Computed Fermi velocity and density of states near the Fermi level: crystals of three elements

For this exercise we took 14 crystals of three elements and calculated their Fermi velocity and density of states near the Fermi level with PBE, using GPAW 26.7.0. The results are in the table. All structures had been relaxed with LDA before we ran the calculations described here. We did not calculate the mean atomic mass. It came straight from the formula of each crystal.

```json
[
  {"crystal": "ZrTiN2 (P-6m2)", "mean atomic mass (u)": 42, "mean Fermi velocity (×10⁵ m/s)": 5.374, "DOS within 0.2 eV of the Fermi level (states/eV per atom)": 0.264},
  {"crystal": "CdSiP2 (P3m1)", "mean atomic mass (u)": 51, "mean Fermi velocity (×10⁵ m/s)": 3.834, "DOS within 0.2 eV of the Fermi level (states/eV per atom)": 0.332},
  {"crystal": "Cu2BrN (C2)", "mean atomic mass (u)": 55, "mean Fermi velocity (×10⁵ m/s)": 4.723, "DOS within 0.2 eV of the Fermi level (states/eV per atom)": 0.539},
  {"crystal": "HfTiN2 (P4/mmm)", "mean atomic mass (u)": 64, "mean Fermi velocity (×10⁵ m/s)": 7.844, "DOS within 0.2 eV of the Fermi level (states/eV per atom)": 0.378},
  {"crystal": "TaVC2 (R-3m)", "mean atomic mass (u)": 64, "mean Fermi velocity (×10⁵ m/s)": 5.071, "DOS within 0.2 eV of the Fermi level (states/eV per atom)": 0.391},
  {"crystal": "SiSn2C (R3m)", "mean atomic mass (u)": 69, "mean Fermi velocity (×10⁵ m/s)": 3.839, "DOS within 0.2 eV of the Fermi level (states/eV per atom)": 0.208},
  {"crystal": "HfTi2Fe (P4/mmm)", "mean atomic mass (u)": 83, "mean Fermi velocity (×10⁵ m/s)": 3.033, "DOS within 0.2 eV of the Fermi level (states/eV per atom)": 1.034},
  {"crystal": "CdSiSb2 (P3m1)", "mean atomic mass (u)": 96, "mean Fermi velocity (×10⁵ m/s)": 4.135, "DOS within 0.2 eV of the Fermi level (states/eV per atom)": 0.427},
  {"crystal": "ScTa2Fe (P4/mmm)", "mean atomic mass (u)": 116, "mean Fermi velocity (×10⁵ m/s)": 3.283, "DOS within 0.2 eV of the Fermi level (states/eV per atom)": 0.917},
  {"crystal": "AlOs2Mo (Heusler)", "mean atomic mass (u)": 126, "mean Fermi velocity (×10⁵ m/s)": 3.692, "DOS within 0.2 eV of the Fermi level (states/eV per atom)": 0.579},
  {"crystal": "CdNiPt2 (C2/m)", "mean atomic mass (u)": 140, "mean Fermi velocity (×10⁵ m/s)": 3.352, "DOS within 0.2 eV of the Fermi level (states/eV per atom)": 0.969},
  {"crystal": "TiTaW2 (Cmm2)", "mean atomic mass (u)": 149, "mean Fermi velocity (×10⁵ m/s)": 3.750, "DOS within 0.2 eV of the Fermi level (states/eV per atom)": 1.090},
  {"crystal": "AuHgPd2 (Heusler)", "mean atomic mass (u)": 153, "mean Fermi velocity (×10⁵ m/s)": 8.180, "DOS within 0.2 eV of the Fermi level (states/eV per atom)": 0.289},
  {"crystal": "AuPd2Bi (Heusler)", "mean atomic mass (u)": 155, "mean Fermi velocity (×10⁵ m/s)": 8.360, "DOS within 0.2 eV of the Fermi level (states/eV per atom)": 0.343}
]
```

As a rule, a higher Fermi velocity went along with a lower density of states near the Fermi level in this table. The rule was a tendency, and it had exceptions. The trend did not hold for every pair. HfTiN2 had the higher Fermi velocity (7.844 ×10⁵ m/s against 3.839 ×10⁵ m/s), yet its density of states near the Fermi level (0.378 states/eV per atom) was higher than that of SiSn2C (0.208 states/eV per atom). The Fermi velocity alone did not fix the density of states near the Fermi level. For example, AlOs2Mo (3.692 ×10⁵ m/s) and TiTaW2 (3.750 ×10⁵ m/s) were very close in Fermi velocity, but their density of states near the Fermi level values, 0.579 states/eV per atom and 1.090 states/eV per atom, were clearly apart. Looking down the Fermi velocity column, we found the largest value for AuPd2Bi (8.360 ×10⁵ m/s) and the smallest for HfTi2Fe (3.033 ×10⁵ m/s).